Here we have 8 crystals of two elements, and the table gives their densities of states near the Fermi level as we calculate them with LDA in VASP 6.6.1. We take the crystal structures as relaxed beforehand with PBEsol, and compute everything here on top of them. One column is not a calculated result: the mean atomic mass, which we read off the formula.

\begin{tabular}{lrrr}
\hline
crystal & structure & mean atomic mass (u) & DOS within 0.2 eV of the Fermi level (states/eV per atom) \\
\hline
Co2C & Pnnm & 43.3 & 0.935 \\
Fe4N & R-3m & 47.5 & 1.361 \\
Co2Si & P6\_3/mmc & 48.7 & 0.916 \\
Li2Br3 & R-3c & 50.7 & 1.040 \\
NbN & WC type & 53.5 & 0.124 \\
NaHg & Cmcm & 111.8 & 0.366 \\
PtGe2 & Pnnm & 113.4 & 0.340 \\
Hg3As2 & Pn-3m & 150.3 & 0.479 \\
\hline
\end{tabular}

The density of states near the Fermi level runs from 0.124 states/eV per atom for NbN up to 1.361 states/eV per atom for Fe4N. Mean atomic mass and density of states near the Fermi level tend to pull in opposite directions here: a higher mean atomic mass usually comes with a lower density of states near the Fermi level. Not every pair follows it. Hg3As2 has a mean atomic mass of 150.3 u and NbN one of 53.5 u, but the density of states near the Fermi level of Hg3As2 is 0.479 states/eV per atom, which is higher than the 0.124 states/eV per atom of NbN.